### The density of states near the Fermi level and Fermi velocity of some crystals that contain niobium

We calculated the density of states near the Fermi level and Fermi velocity of 7 crystals that contain niobium with RPBE. The calculations were run in VASP 6.6.1. The results are in the table. Before these calculations, the structures had been relaxed with a different method, PBEsol. The mean atomic mass is not a calculated result. It follows from the formula.

```
crystal             mean atomic mass (u)  DOS within 0.2 eV of the Fermi level (states/eV per atom)  mean Fermi velocity (×10⁵ m/s)
NbH2 (fluorite)                       32                                                      0.325                           5.507
Nb2C (CdI2 type)                      66                                                      0.462                           3.023
Nb2F (Fmmm)                           68                                                      0.558                           5.266
TaNbC2 (P-6m2)                        74                                                      0.810                           3.399
TaNbCN (R3m)                          75                                                      0.295                           7.882
NbCrSe2 (P-6m2)                       76                                                      0.381                           3.535
NbCd3 (Cu3Au type)                   108                                                      0.419                           4.815
```

There is a trend in the table. Crystals with a higher Fermi velocity tend to have a lower density of states near the Fermi level. Compare Nb2F with NbCrSe2. The Fermi velocity is higher for Nb2F (5.266 ×10⁵ m/s) than for NbCrSe2 (3.535 ×10⁵ m/s). But the density of states near the Fermi level of Nb2F (0.558 states/eV per atom) is higher than that of NbCrSe2 (0.381 states/eV per atom).